## The volume per atom, density of states near the Fermi level and maximum zone-centre phonon frequency without LO shift of crystals of the CsCl type compared

Here we look at 9 crystals of the CsCl type. Their volume per atom, density of states near the Fermi level and maximum zone-centre phonon frequency without LO shift, given in the table, come from calculations with vdW-DF-cx carried out in SIESTA 5.4.2.

| crystal | volume per atom (Å³) | DOS within 0.2 eV of the Fermi level (states/eV per atom) | max. phonon at Γ, no LO shift (cm⁻¹) |
|---|---|---|---|
| LaHg | 28.23 | 1.32 | 96.2 |
| BaIn | 37.18 | 0.80 | 96.7 |
| GaAg | 17.48 | 0.36 | 116.1 |
| FeRu | 12.58 | 1.34 | 149.5 |
| CuAg | 14.29 | 0.30 | 193.6 |
| LaMg | 30.05 | 0.97 | 209.8 |
| CoRu | 12.14 | 1.78 | 211.0 |
| TaMo | 16.45 | 0.58 | 226.2 |
| GaCo | 11.75 | 0.74 | 257.5 |

The volume per atom and the maximum zone-centre phonon frequency without LO shift tend to move in opposite directions: where the volume per atom is larger, the maximum zone-centre phonon frequency without LO shift is usually lower. One exception is LaMg compared with GaAg. Its volume per atom of 30.05 Å³ exceeds the 17.48 Å³ of GaAg, while its maximum zone-centre phonon frequency without LO shift of 209.8 cm⁻¹ is higher than the 116.1 cm⁻¹ of GaAg. The maximum zone-centre phonon frequency without LO shift is highest for GaCo, at 257.5 cm⁻¹, and lowest for LaHg, at 96.2 cm⁻¹.